**Films that contain aluminium: work function and density of states near the Fermi level**

The work function and density of states near the Fermi level shown here were calculated for 17 films that contain aluminium with VASP at the r2SCAN level. All structures were taken from an earlier relaxation with PBEsol.

| crystal | crystal structure | film | work function (eV) | DOS within 0.2 eV of the Fermi level (states/eV per atom) |
|---|---|---|---|---|
| Al2Cu(001) | – | 13 Å, Cu at the surface | 4.2 | 0.34 |
| HfMnAl2Ge2(100) | – | 8 Å, Hf at the surface | 3.5 | 0.34 |
| Al3Co(111) | Cu3Au type | 13.0 Å | 4.4 | 0.41 |
| Al6Ni(11-20) | R-3m | 7.1 Å | 4.2 | 0.42 |
| YAlSi(100) | Cmcm | 8.0 Å | 3.5 | 0.44 |
| LiAl2Rh(110) | Heusler | 6.4 Å | 4.2 | 0.44 |
| AlCu6Sn(0001) | – | 8 Å, Al at the surface | 4.8 | 0.45 |
| TiNb3Al2Ru6(10-10) | P-3m1 | 7.5 Å | 4.0 | 0.62 |
| YAl3(0001) | P6_3/mmc | 9.1 Å | 3.9 | 0.62 |
| Al5CoNi(010) | Cm | 4.2 Å | 4.3 | 0.68 |
| TiAlCoNi(110) | P4mm | 4.1 Å | 4.6 | 0.72 |
| MgAl2Cu(001) | Cmcm | 3.6 Å | 4.2 | 0.76 |
| AlNiCu2(11-20) | R-3m | 3.9 Å | 4.5 | 0.78 |
| SrAl2(11-20) | P6/mmm | 6.9 Å | 3.6 | 0.80 |
| Ti2Al3Co(110) | P4mm | 6.1 Å | 4.2 | 0.96 |
| TiAl(11-20) | WC type | 4.3 Å | 3.8 | 1.04 |
| TiAl2(001) | Cmcm | 3.8 Å | 4.2 | 1.14 |

Splitting the table by whether the crystals contain copper gives a mean work function of 4.4 eV for those 4 and 4.0 eV for the others. Compared crystal by crystal, work function and density of states near the Fermi level follow no recognizable pattern.